Table of formation energy, lattice parameter a and degree of spin polarisation near the Fermi level for crystals of space group R3m

We calculated the formation energy, lattice parameter a and degree of spin polarisation near the Fermi level of 6 crystals of space group R3m. The method was LDA, and the program was CP2K.

| crystal | formation energy (eV/atom) | a (Å) | degree of spin polarisation (%) |
|---|---|---|---|
| KTiPI | -0.918 | 3.8541 | 82 |
| KTiPBr | -1.066 | 3.7314 | 78 |
| CrCuIN | -0.037 | 3.3782 | 64 |
| Mn4PbTe4Se | 0.066 | 4.3068 | 61 |
| CdCoTe2 | 0.074 | 4.2336 | 40 |
| MnZnTe2 | -0.130 | 4.3151 | 28 |

The degree of spin polarisation near the Fermi level is highest for KTiPI (82 %) and lowest for MnZnTe2 (28 %). In most cases, a crystal with a larger lattice parameter a has a lower degree of spin polarisation near the Fermi level. This is a tendency, not a law. Compare KTiPI and CrCuIN: lattice parameter a 3.8541 Å and 3.3782 Å, degree of spin polarisation near the Fermi level 82 % and 64 %. Here the crystal with the larger lattice parameter a has the higher degree of spin polarisation near the Fermi level, against the trend. Group the crystals that contain tellurium. There are 3 of them, with a mean degree of spin polarisation near the Fermi level of 43 %. The others average 75 %.